We calculate the transverse speed of sound, mean nearest-neighbour distance, longitudinal speed of sound and estimated Vickers hardness of 7 crystals of space group Amm2 with MACE-MPA-0, using MACE 0.3.16, and collect the results in the table below.

```
crystal       transverse speed of sound (km/s)  mean nearest-neighbour distance (Å)  longitudinal speed of sound (km/s)  estimated Vickers hardness (GPa)
Ga3InAsN3                                 2.49                               2.0448                               4.834                                 6
Al3GaSb2As2                               2.58                               2.5458                               4.742                                 4
GaIn3SbP3                                 2.37                               2.5221                               4.520                                 4
GaIn3As3P                                 2.19                               2.5424                               4.226                                 4
Al2In6SbAs7                               2.12                               2.5911                               4.093                                 3
AlGaIn2Sb3As                              2.04                               2.6561                               3.832                                 3
GaIn3Sb4                                  1.87                               2.7780                               3.542                                 3
```

The transverse speed of sound is highest for Al3GaSb2As2, at 2.58 km/s, and lowest for GaIn3Sb4, at 1.87 km/s. Sort the table by transverse speed of sound, and the longitudinal speed of sound mostly increases along with it. Compare Al3GaSb2As2 and Ga3InAsN3: the transverse speed of sound is 2.58 km/s for Al3GaSb2As2 and 2.49 km/s for Ga3InAsN3, while the longitudinal speed of sound is 4.742 km/s and 4.834 km/s. So Al3GaSb2As2 has the higher transverse speed of sound but a lower longitudinal speed of sound.